# Results for films that contain silver: work function and density of states near the Fermi level

Listed here are the work function and density of states near the Fermi level of 13 films that contain silver, as obtained from r2SCAN+rVV10 calculations run in VASP. All structures come from a preceding relaxation carried out with PBEsol.

<table>
<tr><th>crystal</th><th>crystal structure</th><th>film</th><th>work function (eV)</th><th>DOS within 0.2 eV of the Fermi level (states/eV per atom)</th></tr>
<tr><td>ScAg(110)</td><td>CsCl type</td><td>9.6 Å</td><td>3.797</td><td>0.935</td></tr>
<tr><td>Ti4CuAg(110)</td><td>P4/mmm</td><td>8.2 Å</td><td>4.096</td><td>1.341</td></tr>
<tr><td>ScZnAg2(110)</td><td>–</td><td>10 Å, Zn at the surface</td><td>4.138</td><td>0.471</td></tr>
<tr><td>InAg(100)</td><td>–</td><td>7 Å, In at the surface</td><td>4.305</td><td>0.356</td></tr>
<tr><td>Al2NiAg(11-20)</td><td>R-3m</td><td>8.4 Å</td><td>4.393</td><td>0.491</td></tr>
<tr><td>Zn2AgAu(110)</td><td>Heusler</td><td>4.4 Å</td><td>4.497</td><td>0.527</td></tr>
<tr><td>TiAl5AgW2(010)</td><td>Fmm2</td><td>13.5 Å</td><td>4.523</td><td>0.623</td></tr>
<tr><td>AlAgAu(11-20)</td><td>R3m</td><td>7.4 Å</td><td>4.532</td><td>0.280</td></tr>
<tr><td>CoAg2Sn2(11-20)</td><td>P-6m2</td><td>8.8 Å</td><td>4.534</td><td>0.577</td></tr>
<tr><td>Ag2Pt4Mo3(001)</td><td>–</td><td>12 Å, Ag at the surface</td><td>4.686</td><td>0.691</td></tr>
<tr><td>LiGa4AgIr2(110)</td><td>–</td><td>8 Å, Ag at the surface</td><td>4.692</td><td>0.422</td></tr>
<tr><td>AgW3(010)</td><td>Cmmm</td><td>8.8 Å</td><td>4.873</td><td>0.779</td></tr>
<tr><td>AgPt3(111)</td><td>Cu3Au type</td><td>9.1 Å</td><td>5.367</td><td>0.787</td></tr>
</table>

Knowing the work function of a crystal in this table tells little about its density of states near the Fermi level. The work function ranges from 3.797 eV for ScAg(110) to 5.367 eV for AgPt3(111).